The table lists density of states near the Fermi level and maximum atomic spin moment for 9 point defects in crystals that contain boron. All values were obtained from r2SCAN calculations in the unnamed plane-wave code. All structures had previously been relaxed at the PBE level.

| crystal | crystal structure | defect | DOS within 0.4 eV of the Fermi level (states/eV per atom) | max. spin moment of an atom (μB) |
|---|---|---|---|---|
| Zr2CrB2 | P4/mbm | Hf-doped, cell of 30 atoms | 0.6 | 2.0 |
| FeNiB2 | Pmn2_1 | B vacancy (next to 2 B, 3 Fe and 4 Ni), cell of 31 atoms | 0.5 | 1.9 |
| TiMn2B6 | R-3m | H interstitial, cell of 37 atoms | 0.3 | 2.9 |
| FeB | Pnma | 25% Co | 0.6 | 1.9 |
| TiFeB2 | Pmn2_1 | B vacancy (9-fold site), cell of 31 atoms | 0.4 | 2.1 |
| Fe2WB3 | Amm2 | W vacancy, cell of 35 atoms | 0.4 | 2.2 |
| ScNb2VB4 | Amm2 | Mn-doped, cell of 32 atoms | 0.4 | 2.7 |
| VMnB2O6 | R-3 | In-doped, cell of 40 atoms | 0.3 | 3.9 |
| FeCo3B2 | Fmm2 | Ru-doped, cell of 36 atoms | 0.6 | 2.7 |

On average, maximum atomic spin moment is 2.2 μB for the 5 crystals that contain iron and 2.9 μB for the rest. In general, density of states near the Fermi level falls as maximum atomic spin moment rises in this set. For Ru-doped FeCo3B2 and the B vacancy in TiFeB2, the trend is reversed: 2.7 μB against 2.1 μB in maximum atomic spin moment, but 0.6 states/eV per atom against 0.4 states/eV per atom in density of states near the Fermi level, so the density of states near the Fermi level of Ru-doped FeCo3B2 is higher.